# A table of band gaps for crystals of three elements

We report the band gaps of 8 crystals of three elements, calculated at the PBEsol level with PySCF. Structural relaxation was done separately, with LDA. Unlike the other columns, the mean atomic mass follows from the composition.

| crystal | structure | band gap (eV) | mean atomic mass (u) |
|---|---|---|---|
| Ag3SbS3 | R3c | 0.170 | 77 |
| WSiGe | Cmcm | 0.000 | 95 |
| NbWMo | Fmm2 | 0.000 | 124 |
| W3Si4Ge2 | C2/m | 0.000 | 90 |
| ScInO3 | R3c | 2.934 | 42 |
| Zn5HgS6 | P3m1 | 0.973 | 60 |
| HfSiO4 | Cmmm | 1.724 | 45 |
| Li2MnO3 | C2/m | 2.033 | 19 |

The band gap and the mean atomic mass broadly move in opposite directions: where the band gap is larger, the mean atomic mass is mostly lower. Compare ScInO3 and Li2MnO3: the band gap is larger for ScInO3 (2.934 eV against 2.033 eV), while the mean atomic mass of ScInO3 is higher (42 u against 19 u). The 3 crystals that contain oxygen have a mean band gap of 2.230 eV, compared with 0.229 eV for the rest.